### Crystals that contain tantalum, calculated density and mean nearest-neighbour distance

This table holds calculated density and mean nearest-neighbour distance for 12 crystals that contain tantalum. The calculations used OFR2 and were run in VASP 6.6.1. The mean atomic mass is not a calculated result. It follows from the formula.

```
crystal,structure,density (g/cm³),mean nearest-neighbour distance (Å),mean atomic mass (u)
K2TaNbO6,Imm2,5.83,2.10,45
Y2TaNbO8,P2,6.64,1.97,48
Ti3TaAl2N2,P3m1,6.42,2.27,51
Ba2ScTaO6,Fm-3m,7.17,2.19,60
ZrTaNb2N4,P3m1,9.83,2.20,64
Hf2TiTaN2,Amm2,12.21,2.12,102
TaNb7,I4/mmm,9.76,2.83,104
TaP,I4_1md,11.26,2.52,106
TaNb5,F-43m,9.77,2.84,108
TiTa2W,Heusler,14.65,2.80,148
Ta2RuW,Heusler,16.73,2.75,162
Ta5Nb,R-3m,15.08,2.82,166
```

- The largest mean nearest-neighbour distance is found for TaNb5, with 2.84 Å. The smallest is found for Y2TaNbO8, with 1.97 Å.
- The mean atomic mass and the mean nearest-neighbour distance tend to increase together in this table.
- Compare Hf2TiTaN2 with Ti3TaAl2N2. The mean atomic mass is 102 u for Hf2TiTaN2 and 51 u for Ti3TaAl2N2. The mean nearest-neighbour distance is 2.12 Å for Hf2TiTaN2 and 2.27 Å for Ti3TaAl2N2, so Hf2TiTaN2 has the smaller mean nearest-neighbour distance despite its higher mean atomic mass.
- Hf2TiTaN2 and TaNb7 have nearly the same mean atomic mass, 102 u and 104 u. Their mean nearest-neighbour distances differ clearly: 2.12 Å against 2.83 Å.

Some of these crystals exist only on paper. Calculations like these cannot show whether all of them can be made.